Calculated values of minimum optical phonon frequency, mean nearest-neighbour distance and density for 12 crystals of space group I4_1/amd follow. Method: PET-OMat-S. Program: UPET.

| crystal | min. optical phonon at Γ (cm⁻¹) | mean nearest-neighbour distance (Å) | density (g/cm³) |
|---|---|---|---|
| YGaN2 | −240 | 2.0663 | 6.1 |
| CaHfN2 | −205 | 2.2254 | 7.9 |
| Mo2P | −109 | 2.3910 | 7.9 |
| In | −30 | 3.1173 | 6.7 |
| Tl2Ru | −27 | 2.6970 | 11.3 |
| CuRhO2 | −26 | 2.0877 | 7.6 |
| Na2NiCl4 | 25 | 2.4394 | 2.4 |
| Sb | 70 | 3.1264 | 6.9 |
| LuVO4 | 98 | 1.8231 | 6.1 |
| NiAg | 128 | 2.7040 | 9.8 |
| HfSiO4 | 145 | 1.7201 | 6.8 |
| Ti2N | 206 | 2.0553 | 4.8 |

- For Ti2N the minimum optical phonon frequency is 206 cm⁻¹, the highest minimum optical phonon frequency listed. For YGaN2 it is −240 cm⁻¹, the lowest minimum optical phonon frequency listed.
- No clear relation between the mean nearest-neighbour distance and the minimum optical phonon frequency is seen in this table.
- Similar mean nearest-neighbour distance, different minimum optical phonon frequency: YGaN2 with 2.0663 Å and −240 cm⁻¹, CuRhO2 with 2.0877 Å and −26 cm⁻¹.

Negative entries in the phonon table denote imaginary frequencies. A structure with such a mode is not stable in this form.